The table lists net spin moments per atom for 14 crystals that contain vanadium, calculated with PBE in VASP. All structures had been relaxed with PBEsol before these calculations. The mean atomic mass is not a calculated result but follows from the formula.

| crystal | net moment per atom (μB) | mean atomic mass (u) |
|---|---|---|
| Ca2VFeO6 (P4/mmm) | 0.25 | 28.3 |
| Ti2NbVO8 (P1) | 0.17 | 30.6 |
| TiNb2VO8 (Cm) | 0.18 | 34.4 |
| HfV3O8 (C2/m) | 0.25 | 38.3 |
| Ti2NbVS8 (P2/m) | 0.11 | 41.3 |
| ZrVN2 (P4/mmm) | 0.28 | 42.5 |
| RbVCuN2 (P-4m2) | 0.19 | 45.6 |
| Nb2VWO8 (Cmm2) | 0.20 | 45.7 |
| Zr3VN4 (Cmmm) | 0.15 | 47.6 |
| V6NiSi (Pm-3) | 0.23 | 49.1 |
| V6AlGe (Pm-3) | 0.20 | 50.7 |
| VGa3 (Pm-3n) | 0.34 | 65.0 |
| Rb2VAsP (Immm) | 0.40 | 65.6 |
| VSn2 (P6_422) | 0.18 | 96.1 |

In this set, the mean atomic mass does not follow the net spin moment per atom in any clear way. The net spin moment per atom is largest for Rb2VAsP, at 0.40 μB, and smallest for Ti2NbVS8, at 0.11 μB. The mean net spin moment per atom is 0.15 μB for the 3 crystals that contain titanium and 0.24 μB for the remainder.